For 10 crystals of space group P-3m1, the lattice parameter a, density and formation energy were calculated with MS-B86bl, using VASP. The results are given in the table below. No calculation was needed for the mean atomic mass, since it follows from the formula.

```
crystal,a (Å),mean atomic mass (u),density (g/cm³),formation energy (eV/atom)
Ba3SeS2,4.625,92.5,4.39,-2.1609
Ca3SeS2,4.136,43.9,2.91,-2.1265
W5Mo4,4.466,144.8,15.33,-0.0121
Sr3SeS2,4.375,67.7,3.79,-2.1543
Pr2SeO2,3.992,78.6,6.70,-3.0719
Pr2TeO2,4.036,88.3,6.91,-2.8841
Ti4W5,4.521,123.4,12.87,0.0256
Al4W5,4.456,114.1,12.36,0.1619
Nb4W5,4.541,143.4,14.39,-0.0712
Ta4W5,4.531,182.6,18.38,-0.1131
```

Of the crystals in the table, Ba3SeS2 has the largest lattice parameter a, at 4.625 Å, and Pr2SeO2 has the smallest, at 3.992 Å. In most cases, a larger lattice parameter a goes together with a higher mean atomic mass. Comparing Ba3SeS2 with W5Mo4 shows an exception. The lattice parameter a of Ba3SeS2 is larger (4.625 Å against 4.466 Å), while its mean atomic mass is lower (92.5 u against 144.8 u). Taking the 5 crystals that contain tungsten as one group, their mean lattice parameter a is 4.503 Å. The remaining crystals have a mean of 4.233 Å. Ti4W5 and Ta4W5 have nearly the same lattice parameter a (4.521 Å and 4.531 Å), yet their values of mean atomic mass differ clearly: 123.4 u and 182.6 u. The series Ca3SeS2 4.136 Å, Sr3SeS2 4.375 Å, Ba3SeS2 4.625 Å differs only in one element, taken further down the same group each time. Along it, the lattice parameter a increases steadily.